I used ABINIT with PBE to calculate the gap between filled and empty levels and defect formation energy of the 6 point defects in crystals that contain antimony in this table.

```
crystal	crystal structure	defect	gap between filled and empty levels (eV)	defect formation energy (eV)
NbSbO5	Cc	O vacancy (next to 1 Nb and 2 Sb), cell of 27 atoms	1.4	2.7
ScAlSb2	R3m	Al-on-Sb antisite (next to 3 Al and 1 Sc), cell of 28 atoms	0.4	2.4
B3SbP2	P3m1	P vacancy (site 1 of 2), cell of 23 atoms	0.4	3.9
Ga2In3Sb2P3	R3m	Ga-on-In antisite (next to 4 Sb), cell of 30 atoms	0.1	-0.4
ScPtSb	half-Heusler	Pt-on-Sc antisite, cell of 24 atoms	0.0	4.3
Ga4Sb3As	Amm2	As-on-Sb antisite (site 1 of 2), cell of 32 atoms	0.0	-0.3
```

The defect formation energy ranges from −0.4 eV for the Ga-on-In antisite in Ga2In3Sb2P3 to 4.3 eV for the Pt-on-Sc antisite in ScPtSb. In this set, knowing the defect formation energy of a crystal tells me little about its gap between filled and empty levels.

Neutral defects only. The pure elements are the reservoir for the atoms exchanged.